# Calculated volume per atom, formation energy and Young's modulus for crystals that contain germanium

The table below gives the volume per atom, formation energy and Young's modulus for 9 crystals that contain germanium. All numbers come from PBEsol calculations run in Quantum ESPRESSO.

```
crystal	volume per atom (Å³)	formation energy (eV/atom)	Young's modulus (GPa)
ZrGeC2 (R3m)	14.08	0.268	115
SrAg2Ge2 (I4/mmm)	20.83	-0.385	94
CaScGeH (P-6m2)	18.74	-0.585	69
Hf5GeN8 (Pm)	15.17	-1.358	118
ZnGeO3 (R-3)	9.92	-1.658	152
Si2GeSnO8 (C2)	15.21	-2.178	44
Ti2SiGeO8 (I-4m2)	10.07	-2.594	239
ZrHfGe2O8 (I-4)	10.34	-2.698	250
ZrHfSiGeO8 (I-4)	10.03	-2.957	263
```

The table spans values of the Young's modulus from 44 GPa to 263 GPa. The top value is found for ZrHfSiGeO8. The bottom value is found for Si2GeSnO8. The volume per atom and the Young's modulus seem to move in opposite directions. There may be exceptions to this. The trend does not hold for SrAg2Ge2 and Si2GeSnO8. SrAg2Ge2 has a volume per atom of 20.83 Å³, while Si2GeSnO8 has 15.21 Å³. However, SrAg2Ge2 has a Young's modulus of 94 GPa, which is higher than the 44 GPa of Si2GeSnO8.